# Table of band gaps for crystals that contain zirconium

For this table I ran VASP with SCAN on 10 crystals that contain zirconium and took their band gaps from the output. The crystal structures I started from were relaxed with PBEsol. The mean atomic mass is not something I calculated. It follows directly from the formula.

\begin{tabular}{lrr}
\hline
crystal & mean atomic mass (u) & band gap (eV) \\
\hline
Zr2AuBiO6 (P4/mmm) & 68.44 & 0.000 \\
ScZrTaV (Pmm2) & 92.02 & 0.000 \\
ZrHf2Pb3O9 (Amm2) & 80.92 & 2.975 \\
ZrGeO4 (P4/nbm) & 37.98 & 4.128 \\
BaCaZr2O6 (P4/mmm) & 45.59 & 3.788 \\
Zr2HfNb2N5 (I4mm) & 61.68 & 0.000 \\
ZrTiTa2O8 (Pmm2) & 52.42 & 0.000 \\
Zr2HfSnO8 (Amm2) & 50.64 & 3.411 \\
Sr2ZrSnO6 (Pmm2) & 48.12 & 3.306 \\
ZrHfCo4Si4 (Cmmm) & 61.78 & 0.000 \\
\hline
\end{tabular}

Where the band gap is larger, the mean atomic mass is mostly lower. One case that goes against this is ZrHf2Pb3O9 and Zr2HfNb2N5: ZrHf2Pb3O9 has the larger band gap of the two (2.975 eV against 0.000 eV), yet its mean atomic mass of 80.92 u is higher than the 61.68 u of Zr2HfNb2N5. For the 7 crystals that contain oxygen I get a mean band gap of 2.515 eV, against 0.000 eV for all the others.